### Table of work function and density of states near the Fermi level for films with (010) faces that contain silicon

Values of work function and density of states near the Fermi level are given for 13 films with (010) faces that contain silicon. All were calculated with r2SCAN in the unnamed code. All structures had been relaxed with PBEsol before these calculations.

```
crystal           crystal structure                     film  work function (eV)  DOS within 0.2 eV of the Fermi level (states/eV per atom)
Ni2Pd3PtSi3(010)               Amm2                   21.1 Å                4.72                                                        0.2
HfPtSi2(010)                 Pmn2_1                   11.4 Å                3.89                                                        0.3
CoNi2PtSi4(010)                   –  12 Å, Co at the surface                4.67                                                        0.4
NiPdSi(010)                    Amm2                    5.6 Å                4.82                                                        0.4
CoCuSi2(010)                 Pmc2_1                   16.9 Å                3.97                                                        0.4
ZrHfSi2(010)                 P2_1/m                    7.5 Å                3.54                                                        0.4
Fe3NiSi2(010)                  Amm2                    7.8 Å                4.59                                                        0.5
Y2Al3SiSn(010)                   Cm                    6.2 Å                3.92                                                        0.5
PtSi(010)                      Pnma                    3.6 Å                5.18                                                        0.6
W3Si4Ge2(010)                  C2/m                    6.9 Å                4.34                                                        0.6
W2MoSi5Ge(010)                   Cm                    6.8 Å                4.30                                                        0.7
VCo2WSi2(010)                Pmc2_1                   20.4 Å                4.46                                                        0.8
CaZrCo4Si4(010)                C2/m                    3.8 Å                4.30                                                        1.0
```

No clear relation between density of states near the Fermi level and work function is seen in this table. The largest work function in the table belongs to PtSi(010) (5.18 eV), the smallest work function to ZrHfSi2(010) (3.54 eV). Averaged over the 4 crystals that contain nickel, the work function is 4.70 eV. Over the others it is 4.21 eV.